What follows are calculated density of states near the Fermi level, defect formation energy, maximum shift of a host atom and outward shift of the neighbours for 9 hafnium vacancies in crystals that contain nitrogen. I did the calculations in VASP at the PBE level.

```
crystal   crystal structure                                                                defect  DOS within 0.4 eV of the Fermi level (states/eV per atom)  defect formation energy (eV)  max. shift of a host atom (Å)  mean outward shift of neighbours (Å)
Hf3TiC3N                R3m                            Hf vacancy (site 1 of 3), cell of 31 atoms                                                        0.2                          8.53                          0.081                                 0.073
HfTiCN                  R3m                                          Hf vacancy, cell of 27 atoms                                                        0.2                          5.20                          0.110                                 0.090
HfN               NiAs type  Hf vacancy, −3% biaxial strain in the (0001) plane, cell of 35 atoms                                                        0.3                          3.05                          0.076                                 0.073
HfTi2N3              I4/mmm                                          Hf vacancy, cell of 29 atoms                                                        0.3                          2.94                          0.136                                 0.085
Zr2HfN3               P-3m1                                          Hf vacancy, cell of 35 atoms                                                        0.3                          2.76                          0.117                                 0.116
ZrHfTiN3               P3m1                                          Hf vacancy, cell of 23 atoms                                                        0.3                          2.71                          0.125                                 0.096
Hf3CN2                P-3m1                            Hf vacancy (next to 6 N), cell of 23 atoms                                                        0.2                          2.61                          0.113                                 0.113
ZrHf5N6               P-3m1                            Hf vacancy (site 2 of 3), cell of 35 atoms                                                        0.3                          1.83                          0.080                                 0.078
HfTaN2                P-6m2                                          Hf vacancy, cell of 35 atoms                                                        0.3                          1.10                          0.082                                 0.064
```

The Hf vacancy in Zr2HfN3 comes out on top in outward shift of the neighbours at 0.116 Å, while the Hf vacancy in HfTaN2 sits at the bottom with 0.064 Å. I see a general trend: a larger outward shift of the neighbours usually comes with a larger maximum shift of a host atom. Compare the Hf vacancy in Hf3CN2 with the Hf vacancy in HfTi2N3. The outward shift of the neighbours of the Hf vacancy in Hf3CN2 is 0.113 Å, that of the Hf vacancy in HfTi2N3 0.085 Å, but the maximum shift of a host atom of the Hf vacancy in Hf3CN2, 0.113 Å, is smaller than that of the Hf vacancy in HfTi2N3, 0.136 Å. The defects are neutral, and their energies are for atoms exchanged with the pure elements.